Crystals of space group I4mm and their calculated densities of states near the Fermi level

The following table holds calculated values. It gives the densities of states near the Fermi level for 7 crystals of space group I4mm. The calculations used optB88-vdW in VASP 6.6.1. The geometries come from an earlier relaxation with PBEsol, a separate method. Mean atomic mass comes directly from the formula. The calculations do not produce it.

| crystal | DOS within 0.2 eV of the Fermi level (states/eV per atom) | mean atomic mass (u) |
|---|---|---|
| TaSbSe5 | 0.44 | 99.7 |
| SnPbTeO2 | 0.31 | 97.1 |
| AlWAs | 0.15 | 95.2 |
| SnPbSeO2 | 0.42 | 87.4 |
| SnPbSO2 | 0.35 | 78.0 |
| NiCu4Ag2 | 0.34 | 75.5 |
| TaSbS5 | 0.44 | 66.1 |

Sorting these crystals by mean atomic mass gives no clear pattern in the density of states near the Fermi level. In the series SnPbSO2 0.35 states/eV per atom, SnPbSeO2 0.42 states/eV per atom, SnPbTeO2 0.31 states/eV per atom, one element is replaced by the next one down its group. The density of states near the Fermi level shows no steady trend along the series.